The table below lists the net spin moments per atom of 8 crystals that contain oxygen, as calculated with r2SCAN in VASP. The geometries were not optimized anew: they had been relaxed beforehand with PBE+U. The column of mean atomic masses is derived from the formulas and not from the calculations.

```
crystal,structure,mean atomic mass (u),net moment per atom (μB)
Ga2Fe2Sb2O9,Pbam,43,0.000
BaFe2B2O6,I4/mcm,33,0.000
Li2MnS2O8,P2_1/c,20,0.000
Li2Cr2Al2O7,P-31c,22,0.000
Ca3VO4F,I4/mcm,28,0.222
La8V2Ni2O17,C2,55,0.276
Y2MnAsO7,Imma,38,0.364
Ba3Mn2O5,Immm,60,0.770
```

For the 3 crystals that contain manganese, the mean net spin moment per atom amounts to 0.378 μB, compared with 0.100 μB for the remainder of the table. On the whole, crystals with a higher mean atomic mass also have a larger net spin moment per atom. One exception is Ga2Fe2Sb2O9. Its mean atomic mass of 43 u exceeds the 28 u of Ca3VO4F, while its net spin moment per atom, at 0.000 μB, is smaller than that of Ca3VO4F, at 0.222 μB.